**Calculated maximum shift of a host atom and gap between filled and empty levels of point defects in crystals that contain chlorine**

The following table contains the maximum shift of a host atom and gap between filled and empty levels of 8 point defects in crystals that contain chlorine. These values were obtained by calculation with PBEsol, run in VASP.

```
crystal    crystal structure                                      defect  max. shift of a host atom (Å)  gap between filled and empty levels (eV)
LiAgCl2                 R-3m           Cl interstitial, cell of 29 atoms                           1.62                                      0.00
CsCdCl3     cubic perovskite                Cs vacancy, cell of 39 atoms                           0.11                                      0.00
CaH2CClO3               C2/m         Cl-on-Ca antisite, cell of 32 atoms                           0.49                                      0.00
RbCl               rock salt                Cl vacancy, cell of 31 atoms                           0.03                                      0.15
Li6MgCl8               Fm-3m  Cl vacancy (6-fold site), cell of 29 atoms                           0.02                                      0.33
Rb2SnCl6               Fm-3m         Cl-on-Sn antisite, cell of 36 atoms                           0.32                                      0.49
AlCl3                      –         Al vacancy, sheet, cell of 31 atoms                           0.73                                      0.68
K4ICl3                 Pm-3m            O interstitial, cell of 33 atoms                           0.71                                      2.58
```

No clear relation between the gap between filled and empty levels and the maximum shift of a host atom was apparent in this table. No crystal in the table exceeded the Cl interstitial in LiAgCl2 in maximum shift of a host atom (1.62 Å), and none fell below the Cl vacancy in Li6MgCl8 (0.02 Å).